Listed below are the band gaps of 6 crystals of space group P6_222, as calculated with rev-vdW-DF2 using VASP. Structural relaxation was carried out with r2SCAN before the calculations reported here. The mean atomic mass is given for reference and is derived from the chemical formula alone.

```
crystal  band gap (eV)  mean atomic mass (u)
CO2                6.3                  14.7
SiO2               5.5                  20.0
GeO2               3.3                  34.9
SnO2               1.9                  50.2
TaSi2              0.0                  79.0
VSi2               0.0                  35.7
```

Along the series CO2 6.3 eV, SiO2 5.5 eV, GeO2 3.3 eV, SnO2 1.9 eV, in which one element is replaced by the one below it in the same group, the band gap decreases at each step. Where the band gap is larger, the mean atomic mass is mostly lower. Counter to this tendency, the mean atomic mass of SnO2 (50.2 u) is higher than that of VSi2 (35.7 u), even though the band gap of SnO2 is larger (1.9 eV vs 0.0 eV).